**Computed values of lattice parameter a and lattice parameter b: crystals of space group Pbam that contain oxygen**

Listed below are 6 crystals of space group Pbam that contain oxygen with their lattice parameter a and lattice parameter b, as obtained from rigid-ion Morse calculations in LAMMPS.

| crystal | a (Å) | b (Å) |
|---|---|---|
| Mg2SiO4 | 4.964 | 9.206 |
| Mg2SnO4 | 5.064 | 9.997 |
| Zn2SiO4 | 4.887 | 9.255 |
| Zn2SnO4 | 5.130 | 9.732 |
| Ca2SnO4 | 5.689 | 10.058 |
| Sr2ZrO4 | 6.058 | 10.750 |

Across the table, the lattice parameter a ranges from 4.887 Å for Zn2SiO4 to 6.058 Å for Sr2ZrO4. The table shows a tendency for the lattice parameter a to be larger in crystals whose lattice parameter b is larger. Against the trend, Mg2SnO4, although its lattice parameter b (9.997 Å) is larger than that of Zn2SnO4 (9.732 Å), has a lattice parameter a of 5.064 Å, which is smaller than the 5.130 Å of Zn2SnO4.